**Crystals that contain tellurium, calculated mean nearest-neighbour distance, bulk modulus, band gap and Young's modulus**

Each row gives mean nearest-neighbour distance, bulk modulus, band gap and Young's modulus for one of 10 crystals that contain tellurium. The numbers were calculated with PBE+D3(BJ), using the unnamed code.

| crystal | mean nearest-neighbour distance (Å) | bulk modulus (GPa) | band gap (eV) | Young's modulus (GPa) |
|---|---|---|---|---|
| In6Te2Se3S (Cm) | 2.66 | 25.4 | 0.29 | 35.09 |
| In4TeSe2S (Cm) | 2.64 | 26.2 | 0.25 | 35.47 |
| ZnCdTeSe (Pmm2) | 2.69 | 27.5 | 0.47 | 32.01 |
| As2Te3 (C2/m) | 2.75 | 35.0 | 0.17 | 61.92 |
| ScBiTe3 (R3m) | 2.95 | 36.9 | 0.46 | 57.51 |
| Sb2Te2S (R3m) | 2.90 | 41.5 | 0.45 | 62.99 |
| Re2TeSe3 (P-3m1) | 2.55 | 41.6 | 0.00 | 71.88 |
| NbTe2 (CdI2 type) | 2.79 | 48.2 | 0.00 | 83.90 |
| Bi3Te2O (P-3m1) | 2.86 | 52.1 | 0.00 | 41.64 |
| Mo2TeS3 (Pmn2_1) | 2.45 | 57.1 | 0.59 | 101.92 |

- Of all entries, Mo2TeS3 has the highest Young's modulus, 101.92 GPa. ZnCdTeSe has the lowest one, 32.01 GPa.
- On the whole, the bulk modulus is higher in crystals whose Young's modulus is higher.
- The tendency does not hold for Sb2Te2S compared with Bi3Te2O. Sb2Te2S has the higher Young's modulus, 62.99 GPa against 41.64 GPa. Its bulk modulus of 41.5 GPa is still lower than the 52.1 GPa of Bi3Te2O.
- The mean Young's modulus is 43.61 GPa for the 4 crystals that contain selenium. It is 68.31 GPa for all other entries.

Band gaps calculated with PBE+D3(BJ) are usually smaller than measured ones.